For 10 crystals that contain oxygen we list here the band gaps, which were obtained from calculations with evGW0@PBEsol, carried out in VASP. It should be said that the structures were not relaxed in these calculations but had been relaxed beforehand with HSE06. Unlike the other columns, the mean atomic mass requires no calculation of this kind, since it is fixed by the formula alone.

```
crystal      structure  band gap (eV)  mean atomic mass (u)
NaLiCO3       P6_3/mmc            6.0                  15.0
Na3LiC2O6        P-6m2            6.2                  16.3
Li8GeSnO8         Amm2            6.1                  20.8
Na2InH4BrO4     P4/nmm            6.1                  25.7
Li8SnPbO8         Amm2            4.1                  28.3
La2MgSiO6          R-3            6.4                  42.6
La2MgGeO6          R-3            7.8                  47.1
Ba2TiSnO6         P4mm            4.8                  53.7
La2MgHfO6          R-3            8.2                  57.7
WO3             P6/mmm            1.5                  58.0
```

Of the crystals listed, La2MgHfO6 has the largest band gap, 8.2 eV, and WO3 the smallest, at 1.5 eV. In this table the band gap does not follow the mean atomic mass in any evident manner. With respect to mean atomic mass, La2MgHfO6 and WO3 are almost alike, at 57.7 u and 58.0 u, yet the band gap is 8.2 eV for the one and 1.5 eV for the other. Grouping the crystals shows a mean band gap of 7.5 eV for the 3 that contain lanthanum, set against 5.0 eV for all the others.